# Computed densities of states near the Fermi level for crystals that contain barium

The densities of states near the Fermi level shown here for 12 crystals that contain barium come from PBE calculations run in CP2K. The crystal structures were relaxed with PBEsol before these calculations. The mean atomic mass is taken from the formula rather than from the calculations. Calculations like these don't show whether all of these crystals can actually be made, and some of them exist only on paper.

| crystal | structure | DOS within 0.2 eV of the Fermi level (states/eV per atom) | mean atomic mass (u) |
|---|---|---|---|
| Ba2ZrNbO6 | P4/mmm | 0.216 | 55.48 |
| Ba2ZrSnSe6 | P4/mmm | 0.405 | 95.84 |
| Ba2TiRuO6 | P4/mmm | 0.393 | 51.96 |
| Ba2HfNbO6 | P4/mmm | 0.236 | 64.21 |
| Ba2TiNbO6 | P4/mmm | 0.204 | 51.14 |
| Ba2VInO6 | P4/mmm | 0.085 | 53.64 |
| BaSrRu2O6 | P4/mmm | 1.031 | 52.31 |
| BaSrMo2O6 | P4/mmm | 0.351 | 51.28 |
| BaSrTiNbO6 | F-43m | 0.206 | 46.17 |
| BaMgGe | P4/nmm | 0.120 | 78.09 |
| BaSrZrNbO6 | Pmmm | 0.238 | 50.51 |
| BaSrRh2O6 | P4/mmm | 1.104 | 52.68 |

The highest density of states near the Fermi level in the table belongs to BaSrRh2O6, at 1.104 states/eV per atom, and the lowest density of states near the Fermi level belongs to Ba2VInO6, at 0.085 states/eV per atom. Knowing the density of states near the Fermi level of a crystal here doesn't tell you much about its mean atomic mass. The series Ba2TiNbO6 0.204 states/eV per atom, Ba2ZrNbO6 0.216 states/eV per atom, Ba2HfNbO6 0.236 states/eV per atom swaps one element for the next one down its group, and each time the density of states near the Fermi level goes up.